**Results for crystals that contain carbon: minimum direct gaps**

This entry records minimum direct gaps of 11 crystals that contain carbon. The values were calculated with LAK, using VASP. These calculations used structures relaxed previously with PBE. The mean atomic mass was not calculated but followed from the formula.

| crystal | minimum direct gap (eV) | mean atomic mass (u) |
|---|---|---|
| MnCO3 (R-3c) | 3.762 | 22.99 |
| NiCO3 (R-3c) | 3.368 | 23.74 |
| Si4SnC5 (R3m) | 3.238 | 29.11 |
| HfSn3C4 (P-43m) | 2.764 | 72.83 |
| Si4GeC5 (I-4m2) | 2.397 | 24.50 |
| Si4SnC5 (I-4m2) | 2.014 | 29.11 |
| Cu4SiCO6 (C2) | 1.771 | 32.52 |
| Ag4SiCO6 (C2) | 1.283 | 47.30 |
| Si3Pb2C5 (P3m1) | 0.553 | 55.87 |
| Sn3Pb2C5 (C2) | 0.209 | 83.06 |
| Si8GeC (Imm2) | 0.194 | 30.93 |

In most pairs of crystals, the one with the higher mean atomic mass had the smaller minimum direct gap. Against this tendency, HfSn3C4 had a higher mean atomic mass than Si8GeC (72.83 u and 30.93 u) but a larger minimum direct gap (2.764 eV and 0.194 eV). At the top of the range in minimum direct gap stood MnCO3 with 3.762 eV, and at the bottom Si8GeC with 0.194 eV.